**Densities of states near the Fermi level of crystals that contain tantalum**

We calculated the densities of states near the Fermi level of 11 crystals that contain tantalum with PW91. The calculations used SIESTA. The table gives the results. We used structures relaxed with PBEsol. The mean atomic mass follows directly from the composition. It is not computed.

| crystal | mean atomic mass (u) | DOS within 0.2 eV of the Fermi level (states/eV per atom) |
|---|---|---|
| Ta3Sb (Pm-3n) | 166 | 0.349 |
| TaWMoAs3 (P3m1) | 114 | 0.522 |
| TaZn2 (Cmmm) | 104 | 0.289 |
| TaNbN (P3m1) | 96 | 0.379 |
| Hf2TaNbC4 (Pmmm) | 85 | 0.391 |
| TaWMoN3 (P3m1) | 84 | 0.451 |
| TaAlCoCu (P4mm) | 83 | 0.608 |
| TaSi2 (P6_422) | 79 | 0.364 |
| TaNbN2 (P-3m1) | 75 | 0.496 |
| HfTaO4 (P4/mmm) | 71 | 0.717 |
| TaNb4N5 (P-6m2) | 62 | 0.105 |

The density of states near the Fermi level ranges from 0.105 states/eV per atom for TaNb4N5 to 0.717 states/eV per atom for HfTaO4. The density of states near the Fermi level does not follow the mean atomic mass in any clear way here.

Whether every crystal here can be made is not settled by these calculations. Some are hypothetical.